## Calculated values: minimum direct gap and ionisation energy of films with (110) faces

Calculation setup: PBEsol, code unnamed. The table gives minimum direct gap and ionisation energy for 15 films with (110) faces.

| crystal | crystal structure | film | minimum direct gap (eV) | ionisation energy (eV) |
|---|---|---|---|---|
| In2PN(110) | Pmc2_1 | 16.6 Å | 0.4 | 5.197 |
| SrCaSbI(110) | P4/mmm | 9.9 Å | 0.4 | 3.544 |
| Mg2C(110) | antifluorite | 11.5 Å | 0.5 | 4.016 |
| Ge3Sn(110) | C2/m | 11.9 Å, H-capped | 0.4 | 4.393 |
| ZnO(110) | P4_2/mnm | 5.9 Å | 1.6 | 6.425 |
| HgTe(110) | – | 12 Å, Te at the surface | 0.4 | 4.826 |
| GeO2(110) | rutile | 15.6 Å | 1.5 | 7.809 |
| BeSnP2(110) | I-42d | 7.6 Å | 1.1 | 5.265 |
| TiO2(110) | Pbcn | 7.0 Å | 3.0 | 7.544 |
| MgZnO2(110) | P4/mmm | 8.5 Å | 2.7 | 4.559 |
| CsCl(110) | CsCl type | 5.8 Å | 4.5 | 5.493 |
| MgTa2O6(110) | Pmn2_1 | 8.9 Å | 3.0 | 8.288 |
| Pb2SeS(110) | P4mm | 9.2 Å | 0.7 | 4.465 |
| SiO2(110) | C222_1 | 13.0 Å | 1.7 | 6.490 |
| YTaO4(110) | C2/c | 4.7 Å | 4.5 | 6.391 |

Crystals with a higher ionisation energy tend to have a larger minimum direct gap as well, though not without exceptions. GeO2(110) goes against this: its ionisation energy is higher than that of CsCl(110) (7.809 eV against 5.493 eV), yet its minimum direct gap is smaller (1.5 eV against 4.5 eV). In2PN(110) and Pb2SeS(110) are another exception: In2PN(110) has the higher ionisation energy (5.197 eV against 4.465 eV), yet its minimum direct gap is smaller (0.4 eV against 0.7 eV). ZnO(110) and YTaO4(110) have nearly the same ionisation energy (6.425 eV and 6.391 eV) but clearly different minimum direct gap (1.6 eV and 4.5 eV). The 7 crystals that contain oxygen have a mean minimum direct gap of 2.6 eV, the rest a mean of 1.1 eV.